**Calculated effective electron mass and bulk modulus of elemental crystals**

The table below gives the effective electron mass and bulk modulus for 6 elemental crystals. All values were obtained from r2SCAN calculations carried out in VASP 6.6.1.

\begin{tabular}{lrrr}
\hline
crystal & structure & electron mass (mₑ) & bulk modulus (GPa) \\
\hline
Te & P3\_221 & 0.09 & 16.4 \\
Si & P6\_3/mmc & 0.27 & 97.4 \\
Si & diamond & 0.27 & 97.8 \\
C & Ia-3 & 0.41 & 399.7 \\
C & P6\_3/mmc & 0.37 & 452.0 \\
C & diamond & 0.38 & 455.7 \\
\hline
\end{tabular}

The bulk modulus and the effective electron mass are positively correlated: where the bulk modulus is higher, the effective electron mass is usually larger too. Comparing C (P6_3/mmc) and C (Ia-3) shows a deviation from this behaviour, since C (P6_3/mmc) combines a higher bulk modulus (452.0 GPa against 399.7 GPa) with an effective electron mass that is smaller (0.37 mₑ against 0.41 mₑ). Among the crystals considered, C (Ia-3) has the largest effective electron mass (0.41 mₑ), whereas Te has the smallest effective electron mass (0.09 mₑ). Averaged over the 3 crystals that contain carbon, the effective electron mass is 0.39 mₑ, against 0.21 mₑ for the others.